Table of interlayer binding energy, layer spacing and mean nearest-neighbour distance for sheets that contain selenium

This table covers 8 sheets that contain selenium. It gives their interlayer binding energy, layer spacing and mean nearest-neighbour distance, calculated with PET-OMat-S+D3(BJ). The program was UPET 0.3.1.

| crystal | form | binding energy of the two layers (J/m²) | layer spacing (Å) | mean nearest-neighbour distance (Å) |
|---|---|---|---|---|
| WSeS | parallel, S over W | 0.53 | 6.27 | 2.453 |
| MoSe2 | parallel, Se over Se | 0.37 | 6.92 | 2.528 |
| Bi2Se3 | turned 180°, Se over Bi | 0.33 | 9.62 | 2.902 |
| Bi2TeSe2 | parallel, Se over Bi | 0.32 | 9.99 | 2.943 |
| Bi2Se2S | parallel, Se over Bi | 0.32 | 9.61 | 2.874 |
| InSe | turned 180°, Se over a hollow | 0.31 | 8.23 | 2.665 |
| Al2TeSe | turned 180°, Se over a hollow | 0.28 | 8.24 | 2.553 |
| GaSe | parallel, Se over Se | 0.19 | 8.58 | 2.463 |

In most cases a larger layer spacing goes with a larger mean nearest-neighbour distance. This is a tendency, not a law. Compare GaSe and InSe. The layer spacing of GaSe is larger: 8.58 Å against 8.23 Å. But its mean nearest-neighbour distance is smaller: 2.463 Å against 2.665 Å.